Below are the volume per atom, density and band gap of 10 crystals that contain oxygen. All values were calculated at the rev-vdW-DF2+U level with VASP 6.6.1.

```
crystal                    volume per atom (Å³)  density (g/cm³)  band gap (eV)
CoPtO2 (R-3m)                              10.3           11.516           0.00
ZnCdO2 (P4/mmm)                            11.6            7.535           0.00
HfGeO3 (cubic perovskite)                  13.6            7.325           1.47
GaInCu2O4 (P-3m1)                          12.5            6.224           0.65
GeSnO3 (cubic perovskite)                  13.2            6.045           1.73
AlInCu2O4 (P-3m1)                          12.0            5.781           0.94
ScInCu2O4 (P-3m1)                          13.4            5.455           0.98
GeSiO3 (cubic perovskite)                   9.3            5.307           2.54
ZrGeO3 (cubic perovskite)                  13.9            5.047           1.39
TiGeO3 (cubic perovskite)                  11.9            4.713           1.95
```

There is a general tendency for the band gap to be smaller in crystals whose density is higher, with some departures. This does not hold for HfGeO3 and AlInCu2O4. Although the density of HfGeO3 is higher (7.325 g/cm³ compared with 5.781 g/cm³), its band gap is larger (1.47 eV compared with 0.94 eV). The highest density in the table belongs to CoPtO2 (11.516 g/cm³), and the lowest to TiGeO3 (4.713 g/cm³). The density rises at every step of the series TiGeO3 4.713 g/cm³, ZrGeO3 5.047 g/cm³, HfGeO3 7.325 g/cm³, in which one element descends its group.